Minimum direct gaps across crystals that contain molybdenum

What follows is a table of 8 crystals that contain molybdenum. The minimum direct gaps in it were calculated at the HSE06@PBE level with GPAW. Before these calculations, the structures had been relaxed with a different method, PBE. Only the mean atomic mass is not a result of the calculations, since it is just the formula weight divided by the number of atoms.

```
crystal            minimum direct gap (eV)  mean atomic mass (u)
Ba2WMoO8 (I-4)                       6.001                 56.87
W3MoO12 (R-3)                        1.998                 52.47
Ba2CaMoO6 (Fm-3m)                    3.928                 50.67
Sr2WMoO8 (I-4)                       5.741                 48.59
WMoO6 (Cmmm)                         1.849                 46.97
WMoO6 (P4/mmm)                       1.793                 46.97
Sr2ZnMoO6 (Fm-3m)                    4.088                 43.26
Ca2WMoO8 (I-4)                       5.436                 40.66
```

Mean atomic mass and minimum direct gap don't seem to be connected in any obvious way here. The minimum direct gap ranges from 1.793 eV for WMoO6 (P4/mmm) up to 6.001 eV for Ba2WMoO8.

Bear in mind that some of these crystals exist only on paper, and calculations of this kind cannot tell whether all of them can be made.